For this report, the densities of states near the Fermi level of 7 crystals of space group P-6m2 that contain phosphorus were calculated with LDA using GPAW, and the results are collected in the following table. Before these calculations, the structures of the crystals had been relaxed with a different method, PBEsol. It should be said that the mean atomic mass does not come from the calculations but simply from the formula of each crystal.

```
crystal    mean atomic mass (u)  DOS within 0.2 eV of the Fermi level (states/eV per atom)
TlSb2P3                   90.14                                                      0.569
La2CuP2Se                 80.38                                                      0.826
InSb2P3                   75.21                                                      0.346
GaSb2P3                   67.69                                                      0.350
AlSb2P3                   60.57                                                      0.303
Co2PBr                    57.19                                                      0.538
TaVBe2P2                  51.98                                                      0.806
```

The density of states near the Fermi level ranges from 0.303 states/eV per atom for AlSb2P3, which has the lowest density of states near the Fermi level, up to 0.826 states/eV per atom for La2CuP2Se, which has the highest density of states near the Fermi level. There is no clear link between the mean atomic mass and the density of states near the Fermi level in the data collected here. In the series AlSb2P3 0.303 states/eV per atom, GaSb2P3 0.350 states/eV per atom, InSb2P3 0.346 states/eV per atom, TlSb2P3 0.569 states/eV per atom, only one element changes as it moves down a group of the periodic table, but the density of states near the Fermi level neither rises nor falls all the way. Taking only the 4 crystals that contain antimony, the mean density of states near the Fermi level is 0.392 states/eV per atom, while for the remaining crystals it is 0.723 states/eV per atom.